### Films that contain nitrogen and their computed band gap, density of states near the Fermi level, work function and surface energy

Here we have 13 films that contain nitrogen. Their band gap, density of states near the Fermi level, work function and surface energy were computed with r2SCAN, using VASP.

| crystal | crystal structure | film | band gap (eV) | DOS within 0.2 eV of the Fermi level (states/eV per atom) | work function (eV) | surface energy (J/m²) |
|---|---|---|---|---|---|---|
| Cr2N(10-10) | P-31m | 8.2 Å | 0.0 | 0.8 | 4.30 | 2.44 |
| Nb6C5N(10-10) | P-31m | 13.8 Å | 0.0 | 0.5 | 4.17 | 3.44 |
| ZrHf2CN(11-20) | R3m | 6.5 Å | 0.0 | 0.8 | 3.39 | 2.71 |
| Ti3MoN2(100) | Imm2 | 6.2 Å | 0.0 | 0.7 | 3.65 | 1.98 |
| HfTaN2(11-20) | P-6m2 | 4.5 Å | 0.0 | 0.6 | 4.11 | 2.53 |
| ZrTiNbN3(110) | I4mm | 8.8 Å | 0.0 | 0.4 | 2.59 | 1.35 |
| TaNbN2(010) | Pmm2 | 10.3 Å | 0.0 | 0.4 | 4.36 | 3.31 |
| HfTiCN(110) | P4/mmm | 4.4 Å | 0.0 | 0.3 | 2.75 | 1.77 |
| NbWCN(11-20) | P3m1 | 7.3 Å | 0.0 | 0.5 | 4.39 | 3.46 |
| Ba6NO3F2(010) | C2/m | 17.6 Å | 0.0 | 0.3 | 2.36 | 0.43 |
| ZrHfNbN3(11-20) | P3m1 | 7.9 Å | 0.0 | 0.5 | 3.24 | 2.65 |
| ThN(001) | rock salt | 15.4 Å | 0.0 | 0.4 | 2.32 | 1.26 |
| HfTiCrN3(010) | Imm2 | 4.3 Å | 0.0 | 0.3 | 2.98 | 1.30 |

The surface energy and the work function tend to go up together: where the surface energy is higher, the work function is mostly larger as well. The tendency does not hold for ZrHf2CN(11-20) and Cr2N(10-10). The surface energy is 2.71 J/m² for ZrHf2CN(11-20) and 2.44 J/m² for Cr2N(10-10), while the work function is 3.39 eV and 4.30 eV respectively, so the work function of ZrHf2CN(11-20) is smaller. Of all entries, NbWCN(11-20) has the highest surface energy, at 3.46 J/m², and Ba6NO3F2(010) the lowest, at 0.43 J/m². Among the crystals that contain niobium, 5 in number, the mean surface energy is 2.84 J/m². For the other crystals it is 1.80 J/m².